For 6 point defects in crystals that contain silicon, the table gives the maximum gap near the Fermi level and change in volume per atom. These are calculated values, obtained with PBEsol in the unnamed plane-wave code.

| crystal | crystal structure | defect | max. gap near the Fermi level (eV) | change in volume (%) |
|---|---|---|---|---|
| ZnSi2SnO7 | C2 | Ge-doped, cell of 33 atoms | 2.910 | 1.4 |
| Si3N4 | I-43d | 8.33% Al | 3.859 | 1.5 |
| Si3Ge | R3m | 2.08% Ga, +1% biaxial strain in the (0001) plane | 0.320 | 0.1 |
| CdSiP2 | I-42d | 10% B | 1.150 | -2.2 |
| Si7Ge3 | Imm2 | 16.7% As | 0.282 | -0.4 |
| ZnGa2SiAs4 | I-42m | Cd-doped, cell of 40 atoms | 0.737 | 0.9 |

Of all the crystals in the table, Si3N4 with 8.33% Al has the largest maximum gap near the Fermi level, 3.859 eV, and Si7Ge3 with 16.7% As the smallest, 0.282 eV. If we compare two crystals, the one with the larger maximum gap near the Fermi level will in most cases also have the larger change in volume per atom. CdSiP2 with 10% B and Si3Ge with 2.08% Ga go against the tendency. Although the maximum gap near the Fermi level of CdSiP2 with 10% B is larger (1.150 eV versus 0.320 eV), its change in volume per atom is smaller than that of Si3Ge with 2.08% Ga (-2.2 % versus 0.1 %).